# The transverse speed of sound, Young's modulus, elastic constant C12 and maximum zone-centre phonon frequency without LO shift of crystals that contain nickel

In the table below are the transverse speed of sound, Young's modulus, elastic constant C12 and maximum zone-centre phonon frequency without LO shift of 9 crystals that contain nickel. These values were not taken from elsewhere but calculated by us with PBEsol in VASP.

```
crystal	structure	transverse speed of sound (km/s)	Young's modulus (GPa)	C12 (GPa)	max. phonon at Γ, no LO shift (cm⁻¹)
Li2GaNi3	R-3m	3.086	139.0	68	367.49
MgNi3B	Pm-3m	2.877	141.3	77	667.00
Al2NiCu	P-6m2	3.465	177.1	92	350.69
NiSe	zinc blende	1.327	32.2	97	268.13
MgNi2O3	P-3m1	4.033	243.8	133	530.72
NiRuGe2	P4/mmm	2.189	129.5	143	258.41
TiAl3Ni4	Im-3m	3.546	204.6	146	352.98
Al5Ni4Pt	P4/mmm	2.997	182.9	149	370.13
NiCu3	P-6m2	2.661	177.1	156	278.22
```

In most cases, the crystals whose transverse speed of sound is higher are also those whose Young's modulus is higher. Against this trend, Li2GaNi3 combines a higher transverse speed of sound than NiCu3 (3.086 km/s versus 2.661 km/s) with a Young's modulus that is lower (139.0 GPa versus 177.1 GPa).